## Results for crystals of space group P4/mmm: volume per atom, maximum zone-centre phonon frequency without LO shift and minimum optical phonon frequency

For 14 crystals of space group P4/mmm, the table gives the volume per atom, maximum zone-centre phonon frequency without LO shift and minimum optical phonon frequency as calculated with MACE-MPA-0 in MACE.

| crystal | volume per atom (Å³) | max. phonon at Γ, no LO shift (cm⁻¹) | min. optical phonon at Γ (cm⁻¹) |
|---|---|---|---|
| MgTiAl2O6 | 9.55 | 855.51 | -328.34 |
| YTiAl2O6 | 9.94 | 853.67 | -283.81 |
| FeCu | 11.97 | 247.44 | 163.79 |
| Ti2MnPbO6 | 12.16 | 749.15 | -196.67 |
| Sr3HfTi2O9 | 12.95 | 803.89 | -194.33 |
| Ti2NiRh | 14.31 | 261.01 | 67.69 |
| Ti2CuIr | 14.72 | 266.00 | 92.25 |
| SrCaCd2O4 | 15.43 | 546.99 | -148.71 |
| Li3SeS2 | 15.66 | 260.20 | -37.78 |
| CaRhSO2 | 15.72 | 517.83 | -286.68 |
| Al4CuIr | 16.74 | 350.43 | 92.63 |
| ScHfCu2 | 17.10 | 162.70 | 95.03 |
| CaTiTeO2 | 18.27 | 350.34 | -444.75 |
| Sn2SeS | 26.51 | 92.31 | -96.81 |

The maximum zone-centre phonon frequency without LO shift and the minimum optical phonon frequency tend to move in opposite directions across the table. An exception is Sr3HfTi2O9: its maximum zone-centre phonon frequency without LO shift is higher than that of CaTiTeO2 (803.89 cm⁻¹ against 350.34 cm⁻¹), yet its minimum optical phonon frequency is higher (-194.33 cm⁻¹ against -444.75 cm⁻¹). Nearly equal in maximum zone-centre phonon frequency without LO shift (350.43 cm⁻¹ and 350.34 cm⁻¹), Al4CuIr and CaTiTeO2 differ clearly in minimum optical phonon frequency (92.63 cm⁻¹ and -444.75 cm⁻¹).

A negative entry in the table of phonon frequencies stands for an imaginary frequency and indicates that the structure is unstable in this form. Whether every one of these crystals can be made is not settled by such calculations. Some exist only on paper.